Formation energy, mean nearest-neighbour distance and density of crystals of three elements

We used GPAW with PBE to calculate the formation energy, mean nearest-neighbour distance and density of 18 crystals of three elements. The table shows what came out. Unlike the other columns, the mean atomic mass is taken from the formula and not from the calculations.

| crystal | structure | formation energy (eV/atom) | mean nearest-neighbour distance (Å) | mean atomic mass (u) | density (g/cm³) |
|---|---|---|---|---|---|
| Zr3HfN4 | Pm-3m | -1.7445 | 2.2880 | 64 | 8.8 |
| Pb3Se2S | P-3m1 | -0.5540 | 3.0569 | 135 | 7.8 |
| InHgO | Cmme | -0.1278 | 2.2608 | 110 | 7.8 |
| V6RuGe | Pm-3 | -0.2908 | 2.4390 | 60 | 7.3 |
| InCuSn2 | P-6m2 | 0.0522 | 2.7828 | 104 | 7.1 |
| Ag2IBr | P4/mmm | -0.0788 | 3.2110 | 106 | 6.8 |
| Cd2SnO4 | Imma | -1.3127 | 2.1367 | 58 | 6.7 |
| MgHg3S4 | Amm2 | -0.4904 | 2.5371 | 94 | 6.0 |
| SiGeO4 | P2/c | -2.0120 | 1.8091 | 27 | 5.2 |
| YAlO3 | R3m | -3.1579 | 1.9542 | 33 | 5.2 |
| NaInSe2 | R-3m | -0.8053 | 2.8617 | 74 | 4.9 |
| YSc2N3 | Cmcm | -1.7857 | 2.2507 | 37 | 4.9 |
| Cu4SeS3 | P3m1 | -0.1645 | 2.2733 | 54 | 4.8 |
| Mg3ZnO4 | Pm-3m | -2.3373 | 2.1370 | 25 | 4.3 |
| LiInSe2 | I-42d | -0.8839 | 2.5878 | 70 | 4.3 |
| Si3GeC4 | Cm | 0.4361 | 1.8053 | 26 | 3.7 |
| NaAgS | Pnma | -0.5244 | 2.5808 | 54 | 3.7 |
| NaCuCl2 | P3m1 | -1.0684 | 2.4331 | 39 | 2.7 |

When we compare the mean atomic mass with the mean nearest-neighbour distance, we see that a higher mean atomic mass usually comes with a larger mean nearest-neighbour distance. InHgO and NaAgS depart from this pattern. The mean atomic mass is higher for InHgO (110 u) than for NaAgS (54 u), yet the mean nearest-neighbour distance of InHgO, at 2.2608 Å, is smaller than the 2.5808 Å found for NaAgS. Looking at the mean nearest-neighbour distance, the two ends are Ag2IBr (3.2110 Å) and Si3GeC4 (1.8053 Å). The densities here are likely a little low, since PBE usually gives volumes a little larger than measured.